Crystals of two elements: net spin moments per atom

Using HISS in the unnamed plane-wave code, we calculated the net spin moments per atom of 6 crystals of two elements, and the results are listed below. Before these calculations, the crystal structures were relaxed with r2SCAN. For mean atomic mass, the formula is all that is needed, so this column is not a calculated property.

| crystal | structure | mean atomic mass (u) | net moment per atom (μB) |
|---|---|---|---|
| MnB2 | P6/mmm | 25.52 | 0.0 |
| Cu4O3 | I4_1/amd | 43.17 | 0.3 |
| VO2 | Pnma | 27.65 | 0.3 |
| VAu | P4/nmm | 123.96 | 0.9 |
| InFe | P6/mmm | 85.33 | 1.3 |
| FePb | P6/mmm | 131.52 | 1.5 |

For net spin moment per atom, the extremes are FePb (1.5 μB), with the largest value, and MnB2 (0.0 μB), with the smallest value. On the whole, net spin moment per atom and mean atomic mass go together here: where the net spin moment per atom is larger, the mean atomic mass is usually higher too. Counterexample: InFe, net spin moment per atom 1.3 μB, mean atomic mass 85.33 u, against VAu, net spin moment per atom 0.9 μB, mean atomic mass 123.96 u. The net spin moment per atom is larger for InFe, the mean atomic mass lower.